# Results for crystals that contain selenium: Young's modulus and band gap

Here I collect 8 crystals that contain selenium together with their Young's modulus and band gap. All values come from my own PBE calculations in the unnamed code.

| crystal | structure | Young's modulus (GPa) | band gap (eV) |
|---|---|---|---|
| CaMnSe2 | I4_1/amd | 76.72 | 0.895 |
| MgZnSeS | P3m1 | 56.96 | 1.661 |
| Zn4Cd3HgSe8 | R3m | 51.07 | 0.374 |
| Zn3Hg3TeSe3S2 | P31m | 48.57 | 0.000 |
| Zn3Hg3Te2Se3S | P31m | 47.00 | 0.000 |
| NbAu3Se2S2 | Cmm2 | 45.60 | 0.418 |
| GaInSe3 | R-3 | 43.40 | 0.000 |
| CdCu3SeS3 | Amm2 | 40.11 | 0.000 |

If we sort the table by Young's modulus, CdCu3SeS3 comes at one end with 40.11 GPa and CaMnSe2 at the other with 76.72 GPa. On the whole, crystals with a higher Young's modulus also have a larger band gap, though the rule is not strict. Not every pair fits. For Zn3Hg3TeSe3S2 and NbAu3Se2S2 the Young's modulus is 48.57 GPa and 45.60 GPa, the band gap 0.000 eV and 0.418 eV, so Zn3Hg3TeSe3S2 has the smaller band gap in spite of its higher Young's modulus.